Table of density, formation energy and density of states near the Fermi level, crystals that contain silver

Calculated values of density, formation energy and density of states near the Fermi level follow for 6 crystals that contain silver. Method: SCAN+rVV10. Program: VASP. The calculations do not give the mean atomic mass. The formula fixes it.

```
crystal,density (g/cm³),formation energy (eV/atom),DOS within 0.2 eV of the Fermi level (states/eV per atom),mean atomic mass (u)
AgPd2Sn (P4/mmm),11.02,-0.315,0.582,110
MnAg3 (Cu3Au type),9.47,0.063,0.379,95
CuAg (R-3m),9.99,0.134,0.271,86
Cu5Ag (P4/mmm),9.66,0.057,0.282,71
AgO (P4_2/mmc),7.22,-0.240,0.435,62
Al5Ag (P4/mmm),4.19,-0.028,0.352,40
```

The density of states near the Fermi level ranges from 0.271 states/eV per atom for CuAg to 0.582 states/eV per atom for AgPd2Sn. The trend is negative. Crystals whose formation energy is higher usually show a lower density of states near the Fermi level. The trend fails for MnAg3 and Cu5Ag. Of the two, MnAg3 has the higher formation energy, at 0.063 eV/atom against 0.057 eV/atom. Yet its density of states near the Fermi level of 0.379 states/eV per atom is higher than the 0.282 states/eV per atom of Cu5Ag.